VASP was used with rev-vdW-DF2 to calculate the effective hole mass and minimum direct gap of 6 crystals of space group R-3m. The table gives the results. The mean atomic mass was worked out from the formula. The calculations did not produce it.

```
crystal   hole mass (mₑ)  mean atomic mass (u)  minimum direct gap (eV)
SnBi2Te4             0.1                149.58                    0.355
GeBi2Te4             0.1                143.00                    0.501
P2Te2S               0.2                 69.84                    0.571
Sc2SnTe4             0.4                102.72                    0.696
La2Te2S              1.6                113.02                    1.044
SnPbCl4              2.4                 77.95                    2.653
```

In minimum direct gap, SnPbCl4 leads the table with 2.653 eV. SnBi2Te4 comes last with 0.355 eV. In most pairs of crystals, the one with the larger minimum direct gap also has the larger effective hole mass.